**Effective electron mass and minimum direct gap of crystals of two elements**

This table holds calculated values for 8 crystals of two elements. It gives their effective electron mass and minimum direct gap. WC in Elk 10.4.9 was used. The crystal structures were relaxed beforehand with a different method, r2SCAN.

| crystal | electron mass (mₑ) | minimum direct gap (eV) |
|---|---|---|
| BSb (zinc blende) | 0.31 | 2.50 |
| InP (zinc blende) | 0.04 | 0.45 |
| GaP (zinc blende) | 0.32 | 1.71 |
| BP (zinc blende) | 0.31 | 3.40 |
| Cs3Sb (Fm-3m) | 0.15 | 1.04 |
| BAs (zinc blende) | 0.29 | 3.25 |
| NaF (rock salt) | 0.56 | 6.43 |
| ZrO2 (fluorite) | 0.78 | 3.71 |

The minimum direct gap and the effective electron mass tend to rise together. A larger minimum direct gap mostly goes with a larger effective electron mass. The tendency does not hold for BAs and GaP. The minimum direct gap of BAs is larger (3.25 eV, against 1.71 eV for GaP). Its effective electron mass is smaller (0.29 mₑ, against 0.32 mₑ). The largest value of the minimum direct gap is 6.43 eV, for NaF. The smallest is 0.45 eV, for InP.